For 10 crystals of space group Cmmm, the formation energy and volume per atom were computed with PBE in VASP 6.6.1, and the results appear in the table. No calculation was needed for the mean atomic mass, which followed from each formula.

```json
[
  {"crystal": "NbW2O8", "formation energy (eV/atom)": -2.25, "mean atomic mass (u)": 53.51, "volume per atom (Å³)": 11.9},
  {"crystal": "Zr3HfC4", "formation energy (eV/atom)": -0.94, "mean atomic mass (u)": 62.53, "volume per atom (Å³)": 12.9},
  {"crystal": "HfSnSe4", "formation energy (eV/atom)": -0.66, "mean atomic mass (u)": 102.18, "volume per atom (Å³)": 27.5},
  {"crystal": "TaBrN", "formation energy (eV/atom)": -0.57, "mean atomic mass (u)": 91.62, "volume per atom (Å³)": 17.5},
  {"crystal": "Dy11In9Ni4", "formation energy (eV/atom)": -0.54, "mean atomic mass (u)": 127.32, "volume per atom (Å³)": 23.7},
  {"crystal": "ZrMo3N4", "formation energy (eV/atom)": -0.50, "mean atomic mass (u)": 54.39, "volume per atom (Å³)": 10.6},
  {"crystal": "La4Ni13C4", "formation energy (eV/atom)": -0.28, "mean atomic mass (u)": 65.08, "volume per atom (Å³)": 13.8},
  {"crystal": "Tb11Cr4In9", "formation energy (eV/atom)": -0.22, "mean atomic mass (u)": 124.57, "volume per atom (Å³)": 25.2},
  {"crystal": "W3S8", "formation energy (eV/atom)": -0.14, "mean atomic mass (u)": 73.45, "volume per atom (Å³)": 20.8},
  {"crystal": "MnW", "formation energy (eV/atom)": 0.12, "mean atomic mass (u)": 119.39, "volume per atom (Å³)": 13.9}
]
```

Crystals with a larger volume per atom mostly had a higher mean atomic mass as well. Not every pair followed this tendency. HfSnSe4 had the larger volume per atom (27.5 Å³ against 23.7 Å³ for Dy11In9Ni4), yet its mean atomic mass was lower: 102.18 u against 127.32 u. Similar volumes per atom did not mean similar mean atomic masses: La4Ni13C4 and MnW had 13.8 Å³ and 13.9 Å³, but 65.08 u and 119.39 u. Among these crystals, HfSnSe4 had the largest volume per atom, at 27.5 Å³, and ZrMo3N4 the smallest, at 10.6 Å³.